Density of states near the Fermi level and substitution energy of point defects in crystals that contain nitrogen

Each row of the table belongs to one of 8 point defects in crystals that contain nitrogen and gives density of states near the Fermi level and substitution energy, calculated with PBEsol in Quantum ESPRESSO 7.5.

\begin{tabular}{lrrrr}
\hline
crystal & crystal structure & defect & DOS within 0.4 eV of the Fermi level (states/eV per atom) & substitution energy (eV) \\
\hline
HfTaNb2N4 & P3m1 & O-doped, cell of 32 atoms & 0.25 & -0.79 \\
Ga4PN3 & P3m1 & Cd-doped, cell of 32 atoms & 0.06 & 0.99 \\
Ti4NbN5 & C2/m & C-doped, cell of 30 atoms & 0.41 & 1.59 \\
HfNbN2 & P-6m2 & C-doped, cell of 36 atoms & 0.35 & 1.60 \\
TiW3C2N2 & P3m1 & P-doped, cell of 32 atoms & 0.36 & 2.04 \\
Ti8CN3 & P-4m2 & S-doped, cell of 24 atoms & 0.54 & 2.35 \\
ZrTiN2 & R-3m & W-doped, cell of 28 atoms & 0.39 & 3.32 \\
TaNbN & P3m1 & Se-doped, cell of 27 atoms & 0.48 & 4.88 \\
\hline
\end{tabular}

With 0.54 states/eV per atom, S-doped Ti8CN3 has the highest density of states near the Fermi level in the table, while Cd-doped Ga4PN3 has the lowest, 0.06 states/eV per atom. On the whole, the crystals with a higher substitution energy are also those with a higher density of states near the Fermi level, with some exceptions. Compare P-doped TiW3C2N2 with C-doped Ti4NbN5: P-doped TiW3C2N2 has the higher substitution energy, 2.04 eV against 1.59 eV, and still its density of states near the Fermi level (0.36 states/eV per atom) is lower than that of C-doped Ti4NbN5 (0.41 states/eV per atom). For these energies, the defects are neutral and the pure elements serve as the source and sink of atoms.